The following values of maximum gap near the Fermi level and maximum shift of a host atom were computed for 20 fluorine interstitials. All calculations were performed with PBE in Quantum ESPRESSO.

```
crystal    crystal structure                                                                    defect  max. gap near the Fermi level (eV)  max. shift of a host atom (Å)
AlF3               ReO3 type                                          F interstitial, cell of 33 atoms                                6.89                            0.0
RbBiF6                   R-3  F interstitial, +2% biaxial strain in the (0001) plane, cell of 25 atoms                                5.14                            0.8
LiIO3                   P6_3                                          F interstitial, cell of 31 atoms                                3.36                            1.6
Li6ZnCl8               Fm-3m                                          F interstitial, cell of 31 atoms                                3.22                            1.2
Mg2TiGeO6                 R3                                          F interstitial, cell of 41 atoms                                3.04                            0.3
CdF2                fluorite                                          F interstitial, cell of 25 atoms                                2.76                            0.1
Zr3HfO8                I-42m                                          F interstitial, cell of 25 atoms                                2.53                            1.1
Si3GeO8                 Cmmm                                          F interstitial, cell of 25 atoms                                1.92                            0.8
Na2HgO2               I4/mmm                                          F interstitial, cell of 26 atoms                                1.90                            0.1
YAl2InN4                P3m1                                          F interstitial, cell of 33 atoms                                1.59                            0.1
LiMnF3                P6_322                                          F interstitial, cell of 31 atoms                                1.37                            1.9
AlInO3                   R32                                          F interstitial, cell of 41 atoms                                1.30                            0.8
GeO2                P4_2/mnm                                          F interstitial, cell of 25 atoms                                1.23                            0.8
BaTiO3                  Amm2                                          F interstitial, cell of 31 atoms                                1.16                            1.4
ZnTe             zinc blende                                          F interstitial, cell of 33 atoms                                1.13                            0.3
AlIn2P3                 P3m1                                          F interstitial, cell of 25 atoms                                1.07                            0.3
SiGe3O8                   P2                                          F interstitial, cell of 25 atoms                                0.92                            0.6
PbTe               rock salt                                          F interstitial, cell of 33 atoms                                0.85                            0.3
Zr3N4                  Fd-3m                                          F interstitial, cell of 29 atoms                                0.83                            2.1
Sc7InN8                 Cmmm                                          F interstitial, cell of 33 atoms                                0.49                            0.3
```

At one end of the range lies the F interstitial in AlF3, whose maximum gap near the Fermi level of 6.89 eV is the largest in the table. At the other end lies the F interstitial in Sc7InN8, with 0.49 eV. No clear relation between the maximum gap near the Fermi level and the maximum shift of a host atom can be seen in this table.